On the distance to the site's neighbours and change in volume per atom of titanium-doped crystals

We consider here 9 titanium-doped crystals, whose distance to the site's neighbours and change in volume per atom were computed with PET-OMat-S in UPET and are listed in the table that follows.

```
crystal   crystal structure                                                                defect  mean distance to neighbours (Å)  change in volume (%)
Si3Bi2O9             P6_3/m                                            Ti-doped, cell of 28 atoms                            1.878                  -2.9
Mg2ZrO4                Imma                                            Ti-doped, cell of 28 atoms                            2.007                  -2.3
ScBiO3                  R3c                                            Ti-doped, cell of 30 atoms                            2.033                  -1.6
YSc4InN6                 Cm                                            Ti-doped, cell of 24 atoms                            2.201                  -1.4
ZrMoN2                P-6m2                                            Ti-doped, cell of 36 atoms                            2.235                  -1.1
HfRh3            Cu3Au type                                            Ti-doped, cell of 32 atoms                            2.742                  -0.8
ScAl3O6                  R3                                            Ti-doped, cell of 40 atoms                            2.052                  -0.8
MoN                P6_3/mmc  Ti-doped, −0.8% biaxial strain in the (0001) plane, cell of 32 atoms                            2.126                  -0.3
Cr                      bcc                                            Ti-doped, cell of 32 atoms                            2.517                   0.9
```

In most cases, the crystal with the larger distance to the site's neighbours of a given pair is also the one with the larger change in volume per atom. Compare Ti-doped YSc4InN6 with Ti-doped ScAl3O6. With 2.201 Å against 2.052 Å, Ti-doped YSc4InN6 has a larger distance to the site's neighbours, yet its change in volume per atom of -1.4 % is smaller than the -0.8 % of Ti-doped ScAl3O6.

The change in volume per atom is largest for Ti-doped Cr, with 0.9 %, and smallest for Ti-doped Si3Bi2O9, with -2.9 %. The 4 crystals that contain oxygen have a mean change in volume per atom of -1.9 %, the remainder one of -0.5 %.